## Films with (100) faces that contain vanadium compared by surface energy, mean nearest-neighbour distance and work function

For 11 films with (100) faces that contain vanadium, the surface energy, mean nearest-neighbour distance and work function given here were computed with PBE, using GPAW.

<table>
<tr><th>crystal</th><th>crystal structure</th><th>film</th><th>surface energy (J/m²)</th><th>mean nearest-neighbour distance (Å)</th><th>work function (eV)</th></tr>
<tr><td>NbV(100)</td><td>Cmmm</td><td>4.8 Å</td><td>2.245</td><td>2.5573</td><td>3.60</td></tr>
<tr><td>TaV(100)</td><td>Cmmm</td><td>6.4 Å</td><td>2.580</td><td>2.6194</td><td>3.78</td></tr>
<tr><td>VW(100)</td><td>Cmmm</td><td>9.3 Å</td><td>3.529</td><td>2.5958</td><td>4.01</td></tr>
<tr><td>ScVGe2(100)</td><td>Pmn2_1</td><td>3.7 Å</td><td>1.277</td><td>2.5852</td><td>4.14</td></tr>
<tr><td>TiVSi3Ge(100)</td><td>C2</td><td>8.3 Å</td><td>1.729</td><td>2.5078</td><td>4.29</td></tr>
<tr><td>VMnP(100)</td><td>P4/nmm</td><td>3.5 Å</td><td>2.198</td><td>2.3934</td><td>4.34</td></tr>
<tr><td>NbVAsP(100)</td><td>Imm2</td><td>8.3 Å</td><td>2.344</td><td>2.4390</td><td>4.53</td></tr>
<tr><td>TaVP2(100)</td><td>Imm2</td><td>8.1 Å</td><td>2.698</td><td>2.3891</td><td>4.71</td></tr>
<tr><td>VAs(100)</td><td>Pnma</td><td>11.7 Å</td><td>2.175</td><td>2.4661</td><td>4.74</td></tr>
<tr><td>TaVSe4(100)</td><td>Cmmm</td><td>8.7 Å</td><td>0.210</td><td>2.4526</td><td>5.22</td></tr>
<tr><td>TiVO4(100)</td><td>Cmmm</td><td>13.0 Å</td><td>0.212</td><td>1.8486</td><td>5.70</td></tr>
</table>

The largest mean nearest-neighbour distance in the set belongs to TaV(100) (2.6194 Å), and the smallest belongs to TiVO4(100) (1.8486 Å). Crystals with a larger mean nearest-neighbour distance tend to have a smaller work function, though the trend is not strict. Compare VAs(100) with VMnP(100). The former has the larger mean nearest-neighbour distance, 2.4661 Å against 2.3934 Å, but its work function is larger, 4.74 eV against 4.34 eV.